**Crystals with the cubic perovskite structure, calculated volume per atom and density**

Logged here are 18 crystals with the cubic perovskite structure with their volume per atom and density, computed at the r2SCAN level using VASP. No calculation was needed for the mean atomic mass, which is fixed by the formula.

| crystal | volume per atom (Å³) | mean atomic mass (u) | density (g/cm³) |
|---|---|---|---|
| TlNiF3 | 13.533 | 64 | 7.85 |
| BaGeO3 | 12.052 | 52 | 7.11 |
| AgMoO3 | 11.783 | 50 | 7.10 |
| LaInO3 | 14.190 | 60 | 7.06 |
| CsHgF3 | 19.429 | 78 | 6.67 |
| RbSbO3 | 13.056 | 51 | 6.49 |
| LiTaO3 | 12.186 | 47 | 6.43 |
| BaVO3 | 12.217 | 47 | 6.42 |
| AlSbO3 | 10.284 | 39 | 6.35 |
| SrGeO3 | 11.058 | 42 | 6.25 |
| ZrSnO3 | 14.252 | 52 | 6.01 |
| TlHgCl3 | 29.133 | 102 | 5.83 |
| RbCdF3 | 17.363 | 51 | 4.88 |
| NaMoO3 | 11.581 | 33 | 4.79 |
| KPdF3 | 15.224 | 41 | 4.42 |
| NaPbI3 | 50.395 | 122 | 4.03 |
| CaFeH3 | 8.563 | 20 | 3.84 |
| KNbS3 | 22.881 | 46 | 3.31 |

Taken across the table, the crystals with the higher mean atomic mass mostly show the larger volume per atom too. BaGeO3 goes against this: its mean atomic mass is higher than that of KPdF3 (52 u against 41 u), yet its volume per atom is smaller (12.052 Å³ against 15.224 Å³). The 10 crystals that contain oxygen have a mean volume per atom of 12.266 Å³, against 22.065 Å³ for the others.